For 6 crystals that contain potassium, the volume per atom and refractive index were calculated with the unnamed code at the PBEsol level and are given in the table.

| crystal | structure | volume per atom (Å³) | long-wavelength refractive index |
|---|---|---|---|
| K2TaNbO6 | P4/mmm | 12.666 | 2.44 |
| K2TaNbO6 | Fm-3m | 12.666 | 2.44 |
| RbKNb2O6 | I4mm | 13.113 | 2.39 |
| K2TaNbO6 | Cm | 12.741 | 2.35 |
| KInP2S7 | C2 | 24.814 | 2.29 |
| K2BiSbO4 | C2 | 18.604 | 2.04 |

Of the crystals in the table, 3 contain tantalum. Their mean volume per atom is 12.691 Å³, while that of the others is 18.844 Å³. The refractive index and the volume per atom tend to change in opposite directions: crystals with a higher refractive index mostly have a smaller volume per atom. RbKNb2O6 has a higher refractive index than K2TaNbO6 (Cm) (2.39 against 2.35), but its volume per atom is larger (13.113 Å³ against 12.741 Å³).